## Computed minimum direct gaps of crystals of space group Imm2

For 13 crystals of space group Imm2, the minimum direct gaps were calculated with SCAN using GPAW 26.7.0, and the results are collected in the table. The geometries came from an earlier relaxation with PBEsol. The column for mean atomic mass was filled in from the formulas, not from the calculations.

| crystal | minimum direct gap (eV) | mean atomic mass (u) |
|---|---|---|
| AlGa2AsP2 | 2.12 | 51 |
| Al2BP3 | 1.42 | 26 |
| Ga2InAs3 | 0.37 | 80 |
| Al4GaAs5 | 1.78 | 55 |
| Zn4CdSe4S | 1.73 | 72 |
| AlGa2P3 | 2.30 | 43 |
| Al2InP3 | 1.97 | 44 |
| AlGaInAs3 | 0.84 | 73 |
| Ga3AsP2 | 1.80 | 58 |
| Ga2InP3 | 1.73 | 58 |
| Al2InSbAs2 | 0.87 | 73 |
| Al2GaP3 | 2.24 | 36 |
| Al2GaSbAs2 | 1.34 | 66 |

A higher mean atomic mass tended to go with a smaller minimum direct gap in this set. Against this tendency, AlGa2AsP2 had a higher mean atomic mass than Al2BP3 (51 u against 26 u) but a minimum direct gap that was larger (2.12 eV against 1.42 eV).